The change in volume per atom, density of states near the Fermi level and distance to the site's neighbours shown here for 11 point defects in crystals that contain aluminium were not measured but calculated, with PBEsol as implemented in GPAW 26.7.0.

\begin{tabular}{lrrrrr}
\hline
crystal & crystal structure & defect & change in volume (\%) & DOS within 0.4 eV of the Fermi level (states/eV per atom) & mean distance to neighbours (Å) \\
\hline
Zr10AlGaSn6 & P-31m & 10\% Hf & -0.2 & 0.60 & 3.00 \\
ZrMn4Al8 & I4/mmm & 12.5\% Ga & 0.0 & 0.68 & 2.83 \\
Ti2AlC & P6\_3/mmc & 25\% Zn & -0.4 & 0.48 & 2.94 \\
TiNbAlC & P-3m1 & 12.5\% V & -1.1 & 0.36 & 2.06 \\
Al4CuIr & I422 & Ni-doped, cell of 24 atoms & -1.7 & 0.39 & 2.50 \\
LiAl2Rh & Heusler & Si-doped, cell of 32 atoms & -0.6 & 0.36 & 2.54 \\
Al2CS & R3m & 14.3\% P & 0.2 & 0.18 & 1.80 \\
La3Al11 & Immm & Sn-doped, cell of 28 atoms & 1.3 & 0.41 & 3.14 \\
Al & I4/mmm & Cd-doped, cell of 36 atoms & 1.0 & 0.42 & 2.90 \\
Ti2AlGa & Pmmm & 25\% Ta, +1\% biaxial strain in the (001) plane & 0.8 & 0.70 & 2.83 \\
Ti2TaAlC2 & P6\_3/mmc & 8.33\% Mg & 0.9 & 0.34 & 2.24 \\
\hline
\end{tabular}

The distance to the site's neighbours ranged from 1.80 Å for Al2CS with 14.3% P to 3.14 Å for Sn-doped La3Al11. On the whole, the density of states near the Fermi level increased with the distance to the site's neighbours, so that crystals with a larger distance to the site's neighbours mostly had a higher density of states near the Fermi level. This did not hold for Sn-doped La3Al11 and Ti2AlGa with 25% Ta. The distance to the site's neighbours of Sn-doped La3Al11, 3.14 Å, exceeded that of Ti2AlGa with 25% Ta, 2.83 Å, but the density of states near the Fermi level of Sn-doped La3Al11 was lower, at 0.41 states/eV per atom against 0.70 states/eV per atom.